Mean nearest-neighbour distance, density of states near the Fermi level and density for a set of crystals of space group P6_3/mmc

The table lists the mean nearest-neighbour distance, density of states near the Fermi level and density of 8 crystals of space group P6_3/mmc, calculated with r2SCAN in the unnamed plane-wave code.

| crystal | mean nearest-neighbour distance (Å) | DOS within 0.2 eV of the Fermi level (states/eV per atom) | density (g/cm³) |
|---|---|---|---|
| YTaN2 | 2.269 | 0.026 | 10.3 |
| Al3Co | 2.416 | 0.175 | 4.2 |
| AlPt2 | 2.576 | 0.293 | 15.7 |
| Al3Ag | 2.641 | 0.411 | 4.4 |
| MgSc2N | 2.474 | 0.931 | 3.0 |
| Ir | 2.719 | 0.954 | 22.4 |
| Ac3In | 3.628 | 1.235 | 8.6 |
| LiScTa | 2.629 | 1.237 | 6.9 |

In general, the mean nearest-neighbour distance is larger where the density of states near the Fermi level is higher. One deviation concerns LiScTa and Ir: with 1.237 states/eV per atom against 0.954 states/eV per atom, LiScTa has the higher density of states near the Fermi level, yet its mean nearest-neighbour distance, 2.629 Å, is smaller than the 2.719 Å of Ir. The density of states near the Fermi level is almost equal for Ac3In and LiScTa, at 1.235 states/eV per atom and 1.237 states/eV per atom. The mean nearest-neighbour distance, in contrast, is 3.628 Å for Ac3In and 2.629 Å for LiScTa. With 3.628 Å, the mean nearest-neighbour distance of Ac3In is the largest in the set. With 2.269 Å, that of YTaN2 is the smallest.